For this exercise I calculated the band gaps of 20 crystals that contain lithium with HSEsol, running VASP 6.6.1, and collected the results in the table below. For the structures themselves I relied on a prior relaxation with PBEsol. Unlike the other columns, the mean atomic mass needs no calculation beyond the formula.

| crystal | structure | band gap (eV) | mean atomic mass (u) |
|---|---|---|---|
| LiHF2 | R-3m | 10.42 | 11.5 |
| LiMgPO4 | Pnma | 7.42 | 18.0 |
| LiI | rock salt | 5.27 | 66.9 |
| LiTaO3 | Cmcm | 5.19 | 47.2 |
| LiTaO3 | R3c | 5.19 | 47.2 |
| Li2TaNbO6 | R3 | 4.90 | 38.4 |
| KLiIBr | R3m | 4.61 | 63.2 |
| Li2NbSbO6 | R3 | 4.35 | 32.5 |
| K2Li3TlI3Br3 | Cm | 4.12 | 77.0 |
| LiCoO2 | R-3m | 4.06 | 24.5 |
| LiTlIBr | R3m | 2.48 | 104.5 |
| Li2CuAgS2 | P-6m2 | 1.30 | 41.6 |
| Li3P | P6_3/mmc | 1.25 | 12.9 |
| LiGaSeS | Cm | 1.08 | 46.9 |
| Li3Sb | P6_3/mmc | 0.95 | 35.6 |
| LiCuS2 | Pnnm | 0.88 | 33.7 |
| LiTi2N3 | Cmcm | 0.55 | 24.1 |
| Li2ZnGe | F-43m | 0.40 | 38.0 |
| LiGa2AgO4 | P3m1 | 0.16 | 39.8 |
| LiAuSe | P6_3/mmc | 0.00 | 94.3 |

Sorting the table by mean atomic mass does not bring the band gap values into any recognizable order. No crystal in the table has a band gap above that of LiHF2 (10.42 eV) or below that of LiAuSe (0.00 eV). A similar mean atomic mass does not guarantee a similar band gap. For Li2TaNbO6 I get 38.4 u and 4.90 eV, for Li2ZnGe 38.0 u and 0.40 eV.